Table of Fermi velocity and degree of spin polarisation near the Fermi level for crystals that contain aluminium

This table covers 10 crystals that contain aluminium. For each it gives Fermi velocity and degree of spin polarisation near the Fermi level, as calculated with LDA using SIESTA. All calculations start from structures relaxed with PBEsol.

| crystal | mean Fermi velocity (×10⁵ m/s) | degree of spin polarisation (%) |
|---|---|---|
| AlCoNi (half-Heusler) | 1.620 | 69 |
| AlCo2Cu (P4/mmm) | 1.858 | 70 |
| AlCoCuRu (I-4m2) | 2.064 | 25 |
| AlCo2Ir (Immm) | 2.165 | 49 |
| Mn2AlW (Heusler) | 2.352 | 46 |
| TiAlCoIr (Pmmm) | 2.849 | 1 |
| Mn2ZnAl (P4/mmm) | 3.579 | 44 |
| MnAlNiIr (Pmmm) | 3.714 | 1 |
| AlCo (WC type) | 3.921 | 2 |
| Al3Co (R-3m) | 4.750 | 15 |

In general, the higher the Fermi velocity, the lower the degree of spin polarisation near the Fermi level. An exception is Al3Co. It has a higher Fermi velocity than TiAlCoIr (4.750 ×10⁵ m/s and 2.849 ×10⁵ m/s), yet a higher degree of spin polarisation near the Fermi level (15 % and 1 %). Mn2AlW against AlCoCuRu is a further exception. For Mn2AlW the Fermi velocity is 2.352 ×10⁵ m/s, for AlCoCuRu it is 2.064 ×10⁵ m/s, so Mn2AlW has the higher Fermi velocity. The degree of spin polarisation near the Fermi level of Mn2AlW is 46 %, which is higher than 25 %.